For 11 crystals of space group Imm2, the table gives the band gaps that r2SCAN+rVV10 calculations in VASP yield. The crystal structures come from an earlier relaxation with LDA. The calculations do not produce the mean atomic mass. It follows from the formula.

```
crystal      mean atomic mass (u)  band gap (eV)
Hf4W3                       180.8           0.00
Hf4Nb3                      141.8           0.00
Hg4PbSe5                    140.4           0.77
Cd4PbSe5                    105.2           1.64
AlIn6Sb3As4                  98.6           0.22
In3SbAsP                     95.4           0.29
Ga3SbAsP                     72.8           0.78
Al3SbAsP                     51.4           1.31
B3SbAsP                      43.3           0.61
TiGe3O8                      32.8           2.43
Ti3GeO8                      28.7           2.29
```

When one element moves down its group and the rest stays the same, the band gap changes direction along the way: B3SbAsP 0.61 eV, Al3SbAsP 1.31 eV, Ga3SbAsP 0.78 eV, In3SbAsP 0.29 eV. When we move to crystals whose mean atomic mass is higher, the band gap mostly becomes smaller. Compare Cd4PbSe5 with B3SbAsP: the mean atomic mass is 105.2 u for Cd4PbSe5 and 43.3 u for B3SbAsP, while the band gap is 1.64 eV and 0.61 eV. So the crystal with the higher mean atomic mass here has the larger band gap.